**Crystals that contain titanium: maximum zone-centre phonon frequency without LO shift, elastic constant C11 and shear modulus**

This screening covers 10 crystals that contain titanium. For each crystal, the maximum zone-centre phonon frequency without LO shift, elastic constant C11 and shear modulus were computed at the PET-MAD-S 1.6 level using UPET.

```
crystal	max. phonon at Γ, no LO shift (cm⁻¹)	C11 (GPa)	shear modulus (GPa)
ZrTi4N5 (I4/mmm)	598	428	146.2
Zr2HfTi2N5 (R-3m)	556	395	142.8
HfTiN2 (P-3m1)	559	416	142.3
MgTiO3 (R-3)	694	321	91.7
TiCu4Ru (F-43m)	390	299	85.8
Zr2TiN (P6_3/mmc)	452	242	70.2
TiAl2W (P4/mmm)	330	293	68.6
Ti2N (R-3m)	614	330	66.5
TiSiO4 (F-43m)	1055	132	25.2
TiNb3 (P4/mmm)	221	144	12.8
```

The maximum zone-centre phonon frequency without LO shift of TiSiO4 is the highest in this set, at 1055 cm⁻¹. At the other end, TiNb3 has a maximum zone-centre phonon frequency without LO shift of 221 cm⁻¹. Maximum zone-centre phonon frequency without LO shift and elastic constant C11 show no clear relation in this table.